## Calculated band gaps for crystals that contain hydrogen

This table contains 7 crystals that contain hydrogen with their band gaps, calculated with r2SCAN in Quantum ESPRESSO. Structure relaxation was carried out with r2SCAN+D3(BJ) prior to the calculations reported here. Unlike the other columns, mean atomic mass does not come from the calculations but from the formula.

| crystal | mean atomic mass (u) | band gap (eV) |
|---|---|---|
| MgH2O2 (P-3m1) | 11.66 | 5.3 |
| SiH (P-3m1) | 14.55 | 2.2 |
| PHF2 (P2_12_12_1) | 17.49 | 3.4 |
| HCl (Cmc2_1) | 18.23 | 6.4 |
| ScHO2 (R-3m) | 19.49 | 4.6 |
| ScHO2 (Cmc2_1) | 19.49 | 5.1 |
| HBr (Cmc2_1) | 40.46 | 5.1 |

Among the crystals listed, band gap is largest for HCl and smallest for SiH, with 6.4 eV and 2.2 eV respectively. Mean atomic mass and band gap show no clear relation in this table.